Computed volume per atom, density and formation energy of crystals of space group P-43m that contain selenium

Calculations with MACE-MPA-0 in MACE supplied the volume per atom, density and formation energy shown for the 6 crystals of space group P-43m that contain selenium in this table.

| crystal | volume per atom (Å³) | density (g/cm³) | formation energy (eV/atom) |
|---|---|---|---|
| Zr3TiSe8 | 23.827 | 5.54 | −1.030 |
| MgCd3Se4 | 29.445 | 4.78 | −0.787 |
| Zn4SeS3 | 21.054 | 4.31 | −0.785 |
| Be4TeSe3 | 19.026 | 4.37 | −0.651 |
| TaCu3Se4 | 23.709 | 6.02 | −0.530 |
| Cu4SeO | 17.736 | 5.45 | −0.182 |

There is a broad tendency for the volume per atom to move opposite to the formation energy, so that a higher formation energy mostly comes with a smaller volume per atom. Not every pair follows it, however. For MgCd3Se4 the formation energy is −0.787 eV/atom and for Zr3TiSe8 it is −1.030 eV/atom, so MgCd3Se4 has the higher formation energy, but its volume per atom of 29.445 Å³ is larger than the 23.827 Å³ found for Zr3TiSe8. No crystal here exceeds Cu4SeO in formation energy, and none falls below Zr3TiSe8, whose value of −1.030 eV/atom compares with −0.182 eV/atom for Cu4SeO. A near match in formation energy (−0.787 eV/atom for MgCd3Se4, −0.785 eV/atom for Zn4SeS3) does not carry over to the volume per atom, which is 29.445 Å³ for MgCd3Se4 and 21.054 Å³ for Zn4SeS3.